Values of Poisson's ratio, shear modulus, elastic constant C12 and elastic constant C11 obtained for crystals that contain selenium

This section records the Poisson's ratio, shear modulus, elastic constant C12 and elastic constant C11 calculated for 10 crystals that contain selenium. All values came from PET-OMAD-S calculations carried out in UPET.

```
crystal        structure  Poisson's ratio  shear modulus (GPa)  C12 (GPa)  C11 (GPa)
RuSe2               Pa-3            0.216                100.9      58.90        314
IrAsSe             P2_13            0.235                100.0      73.52        319
AlInSe3              R-3            0.339                 25.6      56.05        118
Ba2HfSe4          I4/mmm            0.294                 24.4      20.01        109
SnPbSeS             P3m1            0.234                 19.5      21.35         50
Zn2CdHg3Se3S3       P31m            0.359                 18.2      48.91         83
Cd3HgSe4           P-43m            0.368                 14.9      45.70         62
Cd2TeSe              R3m            0.360                 13.7      34.46         67
Hg2SeS             P-4m2            0.384                 13.5      33.28         79
Na3SbSe4           I-43m            0.350                  7.0      13.58         36
```

The elastic constant C11 and the elastic constant C12 generally rose together: a higher elastic constant C11 mostly went with a higher elastic constant C12. One exception was Ba2HfSe4, whose elastic constant C11 of 109 GPa was higher than the 62 GPa of Cd3HgSe4, while its elastic constant C12, 20.01 GPa, was lower than that of Cd3HgSe4, 45.70 GPa. The highest elastic constant C12 in the table was that of IrAsSe (73.52 GPa), and the lowest was that of Na3SbSe4 (13.58 GPa).